Here we look at 6 crystals of space group P3m1 that contain carbon. Their elastic constant C11 and estimated Vickers hardness were calculated with PBEsol, using VASP, and are collected in the table.

| crystal | C11 (GPa) | estimated Vickers hardness (GPa) |
|---|---|---|
| SiC | 479 | 28.09 |
| InSiCN | 311 | 14.91 |
| SiSnC2 | 334 | 17.55 |
| GeSiC2 | 451 | 25.33 |
| Si7C | 168 | 8.88 |
| Si4SnC5 | 422 | 22.85 |

The estimated Vickers hardness ranges from 8.88 GPa for Si7C up to 28.09 GPa for SiC. Every crystal keeps its place whether we order by elastic constant C11 or by estimated Vickers hardness.